# Calculated maximum atomic spin moment and density of states near the Fermi level of crystals that contain vanadium

What follows is a table of 18 crystals that contain vanadium together with their maximum atomic spin moment and density of states near the Fermi level. The values are not measured but calculated, using LDA as implemented in SIESTA 5.4.2. The crystal structures used here had been relaxed beforehand with PBEsol.

```
crystal      structure  max. spin moment of an atom (μB)  DOS within 0.2 eV of the Fermi level (states/eV per atom)
VSe          rock salt                               2.6                                                       1.61
VMnO4             Cmmm                               2.4                                                       0.51
VWSe4             Cmmm                               0.3                                                       0.82
Li2VGaO4          C2/m                               1.8                                                       0.35
VO2           P4_2/mnm                               0.9                                                       0.56
Zr2VRu3Si3        Amm2                               0.4                                                       0.70
NbVSe4            Cmmm                               0.3                                                       0.74
VAu2              Immm                               1.6                                                       1.17
V3Al             Pm-3n                               0.0                                                       1.91
TaVCo4           F-43m                               0.0                                                       1.78
TiVO4             Cmmm                               0.9                                                       0.48
Na2HfVO4        P4/mmm                               1.7                                                       0.33
VPd3        Cu3Au type                               1.3                                                       1.13
ScVSn2          Pmn2_1                               1.5                                                       0.79
VPt3        Cu3Au type                               1.4                                                       1.08
Nb4VN5            I4/m                               1.1                                                       0.55
CsVCuN2          P-4m2                               0.2                                                       0.48
TaVSe5            I4mm                               0.0                                                       0.65
```

As far as this set of crystals is concerned, the density of states near the Fermi level gives no clear indication of the maximum atomic spin moment.